**Maximum shift of a host atom, maximum gap near the Fermi level and defect formation energy of silicon vacancies**

All values of maximum shift of a host atom, maximum gap near the Fermi level and defect formation energy in this table come from PBE calculations performed with VASP 6.6.1 on 12 silicon vacancies.

| crystal | crystal structure | defect | max. shift of a host atom (Å) | max. gap near the Fermi level (eV) | defect formation energy (eV) |
|---|---|---|---|---|---|
| Si5GeN8 | Pm | Si vacancy (site 2 of 5), cell of 27 atoms | 0.147 | 3.3 | 11.234 |
| Si3Ge3N8 | Pm | Si vacancy (site 2 of 3), cell of 27 atoms | 0.198 | 2.1 | 11.187 |
| Si3N4 | Fd-3m | Si vacancy (6-fold site), cell of 27 atoms | 0.200 | 2.4 | 6.795 |
| Si2GeN4 | Pm | Si vacancy (site 1 of 4), cell of 27 atoms | 0.204 | 2.6 | 11.121 |
| SiC | P6_3mc | Si vacancy (site 1 of 2), cell of 31 atoms | 0.265 | 0.8 | 6.315 |
| Si2Sn | Imm2 | Si vacancy (next to 2 Si and 2 Sn), cell of 29 atoms | 0.361 | 0.2 | 2.546 |
| Si2SnC3 | P3m1 | Si vacancy (site 2 of 2), cell of 23 atoms | 0.377 | 0.6 | 6.248 |
| Mg2SiSnN4 | I-4 | Si vacancy, cell of 31 atoms | 0.378 | 0.6 | 11.390 |
| TiSiO4 | Cmmm | Si vacancy, −2% biaxial strain in the (001) plane, cell of 23 atoms | 0.477 | 1.4 | 12.316 |
| SiO2 | C2 | Si vacancy (site 3 of 4), cell of 23 atoms | 0.779 | 3.2 | 14.029 |
| SiS2 | I-42d | Si vacancy, cell of 23 atoms | 0.859 | 2.0 | 4.587 |
| SiGeO4 | I-4 | Si vacancy, cell of 29 atoms | 0.949 | 3.1 | 11.880 |

With 0.949 Å, the Si vacancy in SiGeO4 shows the largest maximum shift of a host atom in the table, while the smallest maximum shift of a host atom, 0.147 Å, belongs to the Si vacancy in Si5GeN8. No clear relation between the maximum shift of a host atom and the defect formation energy is apparent in this table. The 3 crystals that contain oxygen have a mean maximum shift of a host atom of 0.735 Å, compared with 0.332 Å for the rest. For each defect, the energy refers to a neutral defect and to atoms exchanged with the pure elements.